Table: product of resistivity and mean free path, mean nearest-neighbour distance, density of states near the Fermi level and Fermi velocity for crystals of two elements

Here we have 11 crystals of two elements. For each one the table gives the product of resistivity and mean free path, mean nearest-neighbour distance, density of states near the Fermi level and Fermi velocity. These are calculated values, from vdW-DF-cx runs in SIESTA 5.4.2.

```
crystal            resistivity × mean free path (×10⁻¹⁶ Ω m²)  mean nearest-neighbour distance (Å)  DOS within 0.2 eV of the Fermi level (states/eV per atom)  mean Fermi velocity (×10⁵ m/s)
PtTe2 (CdI2 type)                                       16.21                                2.732                                                       0.45                            5.91
NbS2 (R3m)                                              14.60                                2.475                                                       0.88                            2.44
NbIr (P4/mmm)                                            5.75                                2.789                                                       0.80                            6.27
TiAl (P4/mmm)                                            8.81                                2.808                                                       0.90                            3.70
BiI2 (I4/mmm)                                           18.02                                3.377                                                       0.61                            5.39
SbI2 (I4/mmm)                                           18.04                                3.326                                                       0.58                            5.47
VH2 (fluorite)                                           7.09                                1.810                                                       0.47                            3.48
CuPd (CsCl type)                                         9.25                                2.573                                                       0.91                            3.23
LaI2 (I4/mmm)                                           37.08                                3.353                                                       0.39                            4.46
CuIr (P4/mmm)                                            4.39                                2.639                                                       1.53                            3.37
TaS2 (R3m)                                              16.17                                2.469                                                       0.75                            2.75
```

Which crystal has the largest product of resistivity and mean free path? It is LaI2, at 37.08 ×10⁻¹⁶ Ω m². The smallest belongs to CuIr, at 4.39 ×10⁻¹⁶ Ω m². A rough rule holds in this set. A larger product of resistivity and mean free path tends to come with a lower density of states near the Fermi level. Treat it as a tendency only. Here is a case that breaks the rule. NbS2 has a product of resistivity and mean free path of 14.60 ×10⁻¹⁶ Ω m², VH2 one of 7.09 ×10⁻¹⁶ Ω m². So the product of resistivity and mean free path is larger for NbS2. Its density of states near the Fermi level is 0.88 states/eV per atom, though, and that is higher than 0.47 states/eV per atom for VH2. Look also at CuPd and NbIr. Here CuPd has the larger product of resistivity and mean free path of the two, with 9.25 ×10⁻¹⁶ Ω m² against 5.75 ×10⁻¹⁶ Ω m². Still, its density of states near the Fermi level of 0.91 states/eV per atom is higher than the 0.80 states/eV per atom found for NbIr. The mean product of resistivity and mean free path is 24.38 ×10⁻¹⁶ Ω m² for the 3 crystals that contain iodine. It is 10.28 ×10⁻¹⁶ Ω m² for the others in the table.